**Maximum shift of a host atom, outward shift of the neighbours and gap between filled and empty levels across point defects in crystals that contain selenium**

In this section we look at 10 point defects in crystals that contain selenium, whose maximum shift of a host atom, outward shift of the neighbours and gap between filled and empty levels were calculated with PBE in GPAW and are given in the table below.

```
crystal      crystal structure                                                                             defect  max. shift of a host atom (Å)  mean outward shift of neighbours (Å)  gap between filled and empty levels (eV)
ZrHf2Se3S3                   –                         S vacancy (next to 2 Hf and 1 Zr), sheet, cell of 26 atoms                          0.359                                  0.35                                     0.000
Ge2SeS                       –                         Ge vacancy (next to 2 S and 1 Se), sheet, cell of 31 atoms                          0.352                                  0.32                                     0.000
GaSe                         –                                         Se-on-Ga antisite, sheet, cell of 36 atoms                          0.249                                  0.21                                     0.000
PbSe                 rock salt                                                Pb-on-Se antisite, cell of 32 atoms                          0.092                                  0.09                                     0.000
Zn2SeS                   P-4m2                                                 Se-on-S antisite, cell of 32 atoms                          0.090                                  0.09                                     1.493
Ge3SnTe3Se                  P1  Ge vacancy (site 3 of 3), −1% biaxial strain in the (001) plane, cell of 31 atoms                          0.249                                  0.03                                     0.000
Hf3Se2S4                     –                            S-on-Se antisite (site 1 of 2), sheet, cell of 27 atoms                          0.020                                 −0.01                                     1.024
Sb4Te5Se                     –                           Se-on-Te antisite (site 2 of 3), sheet, cell of 20 atoms                          0.059                                 −0.02                                     0.524
BiSb3Te4Se2                  –                        Se vacancy (next to 1 Bi and 5 Sb), sheet, cell of 19 atoms                          0.297                                 −0.10                                     0.307
Ga2SeS                       –                   Ga vacancy (next to 1 Ga, 1 S and 2 Se), sheet, cell of 35 atoms                          0.920                                 −0.50                                     0.000
```

On the whole, crystals with a larger maximum shift of a host atom tend to have a smaller gap between filled and empty levels, although the trend is not without exceptions. The Se vacancy in BiSb3Te4Se2 is one case that doesn't fit. Its maximum shift of a host atom of 0.297 Å is larger than the 0.092 Å of the Pb-on-Se antisite in PbSe. Its gap between filled and empty levels of 0.307 eV is larger than the 0.000 eV of the Pb-on-Se antisite in PbSe. The maximum shift of a host atom is largest for the Ga vacancy in Ga2SeS, where it reaches 0.920 Å, and smallest for the S-on-Se antisite in Hf3Se2S4, where it comes to 0.020 Å.